# Densities of states near the Fermi level of crystals of three elements, computed values

Listed here are 10 crystals of three elements together with their densities of states near the Fermi level, which were computed with LDA using SIESTA 5.4.2. The crystal structures used here had been relaxed beforehand with r2SCAN+rVV10. The mean atomic mass listed in the table is not a result of the calculations but follows directly from the chemical formula.

| crystal | structure | DOS within 0.2 eV of the Fermi level (states/eV per atom) | mean atomic mass (u) |
|---|---|---|---|
| Ti2CS2 | I4/mmm | 0.33 | 34.4 |
| InB2P3 | Fmm2 | 0.08 | 38.2 |
| TiMo2S6 | P-31m | 0.51 | 48.0 |
| InB2As3 | Fmm2 | 0.08 | 60.2 |
| Zr2TaS6 | C2/m | 0.35 | 61.8 |
| TaMo2S6 | C2/m | 0.23 | 62.8 |
| GeSb2S4 | R-3m | 0.37 | 63.5 |
| InB2Sb3 | Fmm2 | 0.17 | 83.6 |
| In4Te3S3 | C2/m | 0.16 | 93.8 |
| TaMoSe4 | Cm | 0.59 | 98.8 |

The mean atomic mass and the density of states near the Fermi level show no clear relation to each other in this table. Taken separately, the 4 crystals that contain indium average 0.12 states/eV per atom in density of states near the Fermi level, and the rest average 0.40 states/eV per atom.